We calculated work function and surface energy for 13 films with (010) faces that contain molybdenum with PBEsol, using Quantum ESPRESSO, and put the results in the table below.

| crystal | crystal structure | film | work function (eV) | surface energy (J/m²) |
|---|---|---|---|---|
| MoP2(010) | Cmc2_1 | 5.6 Å | 4.955 | 1.6 |
| NbWMo2(010) | Cmmm | 6.7 Å | 4.805 | 3.2 |
| WMoO5(010) | Amm2 | 3.7 Å | 4.804 | 0.6 |
| W2Mo(010) | Fmmm | 11.1 Å | 4.775 | 3.4 |
| Ta2W2Mo(010) | Fmm2 | 4.6 Å | 4.707 | 3.1 |
| Ta2WMo2(010) | Fmmm | 4.6 Å | 4.670 | 3.0 |
| NbWMo(010) | Fmm2 | 11.3 Å | 4.658 | 3.1 |
| TiNbMo2(010) | Imm2 | 6.6 Å | 4.609 | 2.8 |
| W2MoSi5Ge(010) | Cm | 9.1 Å | 4.426 | 2.4 |
| ZrMo2N3(010) | Cmc2_1 | 7.5 Å | 4.142 | 2.0 |
| TiCo2MoSi2(010) | Pmc2_1 | 13.8 Å | 4.067 | 3.2 |
| ZrHfMo2C4(010) | C2/m | 6.3 Å | 3.802 | 3.1 |
| Ti3MoCN(010) | Imm2 | 6.3 Å | 3.560 | 2.2 |

MoP2(010) has the largest work function here, 4.955 eV. At the other end is Ti3MoCN(010), with 3.560 eV. Sorting by surface energy doesn't put work function in any recognisable order here. Averaged over the 7 crystals that contain tungsten, work function comes to 4.692 eV. For all the others it's 4.189 eV.